Computed defect formation energy and maximum gap near the Fermi level for point defects in crystals that contain germanium

For 8 point defects in crystals that contain germanium, the defect formation energy and maximum gap near the Fermi level were calculated with r2SCAN using VASP 6.6.1, and the results are collected below.

```
crystal     crystal structure                                               defect  defect formation energy (eV)  max. gap near the Fermi level (eV)
Si9Ge                     R3m                  Si-on-Ge antisite, cell of 40 atoms                         -0.06                               0.757
SiGe3                  P2_1/m                  Ge-on-Si antisite, cell of 32 atoms                          0.08                               0.258
Si5Ge2C                   I-4    Ge-on-Si antisite (next to 1 C), cell of 32 atoms                          0.27                               0.462
Si6Ge5C                    Cm                    He interstitial, cell of 37 atoms                          1.24                               0.439
ZnGeN2                   R-3m                          N vacancy, cell of 27 atoms                          2.67                               1.022
SiGeSn2O8                  C2            O vacancy (site 3 of 4), cell of 23 atoms                          3.67                               3.290
Ge4PbO9                    C2            O vacancy (site 5 of 5), cell of 27 atoms                          3.89                               2.907
Al2Ga2GeO8               C2/m  O vacancy (next to 2 Al and 1 Ge), cell of 25 atoms                          5.85                               2.300
```

- The O vacancy in Al2Ga2GeO8 has the highest defect formation energy (5.85 eV) and the Si-on-Ge antisite in Si9Ge the lowest defect formation energy (-0.06 eV).
- In most cases, the higher the defect formation energy, the larger the maximum gap near the Fermi level.
- The He interstitial in Si6Ge5C runs against this trend: its defect formation energy is higher than that of the Si-on-Ge antisite in Si9Ge (1.24 eV against -0.06 eV), yet its maximum gap near the Fermi level is smaller (0.439 eV against 0.757 eV).
- The same kind of exception is seen for the O vacancy in Al2Ga2GeO8 relative to the O vacancy in SiGeSn2O8. The defect formation energy of the O vacancy in Al2Ga2GeO8 is higher at 5.85 eV versus 3.67 eV, yet its maximum gap near the Fermi level of 2.300 eV is smaller than the 3.290 eV found for the O vacancy in SiGeSn2O8.
- Averaged over the 3 crystals that contain oxygen, the defect formation energy is 4.47 eV, against 0.84 eV for the rest.